# Crystals of four elements: maximum atomic spin moment and density of states at the Fermi level

The following table collects maximum atomic spin moment and density of states at the Fermi level for 10 crystals of four elements. These are calculated values, obtained with AM05 using VASP 6.6.1. The crystal structures were relaxed beforehand with PBE, a different method from the one used for these values. The column with the mean atomic mass is not calculated. Its values follow from the formula of each crystal.

| crystal | structure | mean atomic mass (u) | max. spin moment of an atom (μB) | DOS at the Fermi level (states/eV per atom) |
|---|---|---|---|---|
| Mn6GaAuC2 | P4/mmm | 62.03 | 2.9 | 0.62 |
| Ba2ZrMnO6 | P4/mmm | 51.68 | 2.8 | 0.17 |
| Ba2MnSnO6 | P4/mmm | 54.43 | 2.8 | 0.19 |
| InTlCo2Cu2 | P-6m2 | 94.03 | 1.3 | 0.80 |
| Ba2TiMnO6 | P4/mmm | 47.35 | 2.7 | 0.15 |
| Mn6InAuC2 | P4/mmm | 66.54 | 2.7 | 0.72 |
| Ba2HfMnO6 | P4/mmm | 60.41 | 2.8 | 0.17 |
| GaInCo2Cu2 | P-6m2 | 71.58 | 1.1 | 0.69 |
| AlInCo2Cu2 | P-6m2 | 64.46 | 1.0 | 0.63 |
| Mn6AlAuC2 | P4/mmm | 57.76 | 3.1 | 0.77 |

Crystals with a higher density of states at the Fermi level tend to have a higher mean atomic mass as well. An exception is Mn6AlAuC2. Its density of states at the Fermi level (0.77 states/eV per atom) is higher than that of AlInCo2Cu2 (0.63 states/eV per atom), while its mean atomic mass (57.76 u) is lower than that of AlInCo2Cu2 (64.46 u).